### Table of ionisation energy, electron affinity and minimum direct gap for films that contain sodium

Each row gives the calculated ionisation energy, electron affinity and minimum direct gap for one of 6 films that contain sodium. The calculations used PBEsol, run in SIESTA. The structures used here are those obtained by relaxation with r2SCAN.

| crystal | crystal structure | film | ionisation energy (eV) | electron affinity (eV) | minimum direct gap (eV) |
|---|---|---|---|---|---|
| NaBiO3(11-20) | R-3 | 5.6 Å | 6.3 | 5.348 | 0.945 |
| NaSnP(11-20) | P6_3mc | 7.9 Å | 3.5 | 2.485 | 0.967 |
| Na2HfZnO4(010) | C2/m | 4.7 Å | 3.7 | 2.527 | 1.216 |
| NaS(11-20) | P6_3/mmc | 8.9 Å | 3.7 | 2.337 | 1.401 |
| K2NaAlF6(110) | Fm-3m | 11.5 Å | 7.3 | 1.532 | 5.798 |
| NaSb(001) | P2_1/c | 5.5 Å | 3.4 | 2.108 | 1.243 |

Of all entries, K2NaAlF6(110) has the largest minimum direct gap, at 5.798 eV. NaBiO3(11-20) has the smallest, at 0.945 eV. The electron affinity and the minimum direct gap broadly move in opposite directions across the table. Compare Na2HfZnO4(010) and NaSnP(11-20). The electron affinity is larger for Na2HfZnO4(010) (2.527 eV) than for NaSnP(11-20) (2.485 eV), while the minimum direct gap is larger for Na2HfZnO4(010) (1.216 eV) than for NaSnP(11-20) (0.967 eV).